Below are the maximum zone-centre phonon frequency without LO shift, mean nearest-neighbour distance and minimum optical phonon frequency of 8 crystals of two elements. The values come from rVV10 calculations done in Quantum ESPRESSO, not from measurement.

| crystal | structure | max. phonon at Γ, no LO shift (cm⁻¹) | mean nearest-neighbour distance (Å) | min. optical phonon at Γ (cm⁻¹) |
|---|---|---|---|---|
| WTe2 | R3m | 228.02 | 2.7657 | 116.69 |
| MoTe2 | P6_3/mmc | 271.11 | 2.7747 | 23.42 |
| CrSe2 | P6_3/mmc | 381.81 | 2.4492 | 33.32 |
| ZrS3 | P2_1/m | 497.14 | 2.3711 | 78.76 |
| Se2C | rutile | 1237.32 | 1.7139 | 29.03 |
| BN | Fmm2 | 1325.41 | 1.4554 | 748.42 |
| BN | P6_3/mmc | 1327.71 | 1.4544 | 39.08 |
| CS2 | rutile | 1482.83 | 1.5648 | 60.05 |

MoTe2 has the largest mean nearest-neighbour distance in the table, 2.7747 Å, and BN (P6_3/mmc) the smallest, 1.4544 Å. As a rule, the mean nearest-neighbour distance tends to be smaller where the maximum zone-centre phonon frequency without LO shift is higher. Compare MoTe2 and WTe2: MoTe2 has a higher maximum zone-centre phonon frequency without LO shift, 271.11 cm⁻¹ against 228.02 cm⁻¹, and still its mean nearest-neighbour distance of 2.7747 Å is larger than the 2.7657 Å of WTe2.